Below are calculated values of the elastic constant C11 and density for 9 crystals of space group P3m1. The method throughout was Stillinger-Weber, run in LAMMPS 22 Jul 2025. The mean atomic mass is not a calculated result. It follows directly from the formula.

\begin{tabular}{lrrr}
\hline
crystal & C11 (GPa) & density (g/cm³) & mean atomic mass (u) \\
\hline
Zn2CdHg3Te6 & 74.8 & 7.006 & 134.2 \\
ZnCd2Hg3Te6 & 71.4 & 6.994 & 138.1 \\
Cd4Hg2Te5Se & 71.9 & 6.612 & 130.6 \\
Zn2HgTe2Se & 78.4 & 6.603 & 110.9 \\
Cd2Hg2SeS3 & 102.7 & 6.471 & 100.1 \\
Zn3Cd2HgTe6 & 81.3 & 6.196 & 115.6 \\
Zn3CdTe3Se & 81.6 & 5.688 & 96.3 \\
Zn3CdSe2S2 & 118.4 & 4.897 & 66.3 \\
Zn3Cd3TeS5 & 147.1 & 4.804 & 68.4 \\
\hline
\end{tabular}

Of the crystals listed, Zn3Cd3TeS5 has the highest elastic constant C11, at 147.1 GPa, whilst ZnCd2Hg3Te6 has the lowest, at 71.4 GPa. By and large, the elastic constant C11 falls as the mean atomic mass rises. Crystals whose mean atomic mass is higher tend to have an elastic constant C11 that is lower. Compare Zn2CdHg3Te6 and Cd4Hg2Te5Se. Although Zn2CdHg3Te6 has the higher mean atomic mass (134.2 u, with 130.6 u for Cd4Hg2Te5Se), its elastic constant C11 is higher, at 74.8 GPa against 71.9 GPa.